Each row of the table is one of 6 point defects in crystals that contain sulfur. The maximum atomic spin moment and gap between filled and empty levels are given for each. The calculations used HSE06@PBE and were run in GPAW. Before these calculations, each structure was relaxed with PBE+D3(BJ).

```
crystal,crystal structure,defect,max. spin moment of an atom (μB),gap between filled and empty levels (eV)
Sb2SeSI2,Pmn2_1,"Si-doped, cell of 24 atoms",0.220,1.1
GaS,P6_3/mmc,"S-on-Ga antisite, cell of 32 atoms",0.278,0.9
NbS2Cl2,C2/m,"S-on-Cl antisite, cell of 30 atoms",0.322,0.8
Bi2SO5,Aem2,"Sn-doped, cell of 32 atoms",0.286,1.4
NbSeSBr2,C2/m,"P-doped, cell of 30 atoms",0.302,1.0
AlPS4,P222,"F-doped, cell of 24 atoms",0.201,1.6
```

For F-doped AlPS4 the gap between filled and empty levels is 1.6 eV. No crystal in the table goes above that. For the S-on-Cl antisite in NbS2Cl2 it is 0.8 eV, and none goes below. Now compare gap between filled and empty levels and maximum atomic spin moment. Crystals with a larger gap between filled and empty levels mostly have a smaller maximum atomic spin moment. This is a tendency, not a strict rule. Here is a case that breaks the rule. Sn-doped Bi2SO5 has a gap between filled and empty levels of 1.4 eV, Si-doped Sb2SeSI2 one of 1.1 eV. So the gap between filled and empty levels is larger for Sn-doped Bi2SO5. Its maximum atomic spin moment is 0.286 μB, though, and that is larger than 0.220 μB for Si-doped Sb2SeSI2.